**Values of density, volume per atom and formation energy calculated for crystals of space group C2/m**

Calculations with MACE-MPA-0, carried out in MACE 0.3.16, provided the density, volume per atom and formation energy of the 9 crystals of space group C2/m given in the table.

<table>
<tr><th>crystal</th><th>density (g/cm³)</th><th>volume per atom (Å³)</th><th>formation energy (eV/atom)</th></tr>
<tr><td>Al6Ag</td><td>3.84</td><td>16.67</td><td>0.018</td></tr>
<tr><td>Zn2Al5</td><td>3.88</td><td>16.23</td><td>0.020</td></tr>
<tr><td>Al2NiB6</td><td>3.99</td><td>8.20</td><td>-0.001</td></tr>
<tr><td>Ba4NbInO8</td><td>6.07</td><td>17.28</td><td>-2.699</td></tr>
<tr><td>CoNi2B3</td><td>7.31</td><td>7.90</td><td>-0.282</td></tr>
<tr><td>CoNiB2</td><td>7.33</td><td>7.89</td><td>-0.292</td></tr>
<tr><td>ZnCdPb10Te12</td><td>7.73</td><td>33.84</td><td>-0.383</td></tr>
<tr><td>WP2</td><td>9.14</td><td>14.89</td><td>-0.389</td></tr>
<tr><td>Ta3NbC4</td><td>12.61</td><td>11.25</td><td>-0.617</td></tr>
</table>

The densities and formation energies in the table are broadly anticorrelated: crystals with a higher density mostly show a lower formation energy. This trend is not followed by ZnCdPb10Te12 and Ba4NbInO8. For ZnCdPb10Te12, the density is 7.73 g/cm³ and the formation energy is -0.383 eV/atom, while for Ba4NbInO8 they are 6.07 g/cm³ and -2.699 eV/atom. Thus the density of ZnCdPb10Te12 is higher, but its formation energy is higher. The formation energy ranges from -2.699 eV/atom for Ba4NbInO8 to 0.020 eV/atom for Zn2Al5. The 3 crystals that contain aluminium have a mean formation energy of 0.012 eV/atom, whereas the mean for the remaining crystals is -0.777 eV/atom.